**Lattice parameter b, mean nearest-neighbour distance and band gap in a set of crystals of space group Ibam**

The table below lists the lattice parameter b, mean nearest-neighbour distance and band gap of 6 crystals of space group Ibam, all calculated with rev-vdW-DF2 in VASP.

| crystal | b (Å) | mean nearest-neighbour distance (Å) | band gap (eV) |
|---|---|---|---|
| SiSe2 | 9.42 | 2.31 | 1.4 |
| SiS2 | 9.46 | 2.15 | 2.6 |
| BeCl2 | 9.68 | 2.03 | 6.3 |
| BeBr2 | 10.33 | 2.20 | 5.1 |
| GeSe | 11.58 | 2.58 | 0.0 |
| GeTe | 13.47 | 2.78 | 0.0 |

The mean nearest-neighbour distance spans from 2.03 Å for BeCl2 up to 2.78 Å for GeTe. There is an inverse tendency here: a larger mean nearest-neighbour distance usually comes with a smaller band gap. One exception is BeBr2 compared with SiS2. Although the mean nearest-neighbour distance of BeBr2 is larger, at 2.20 Å against 2.15 Å, its band gap of 5.1 eV is larger than the 2.6 eV of SiS2.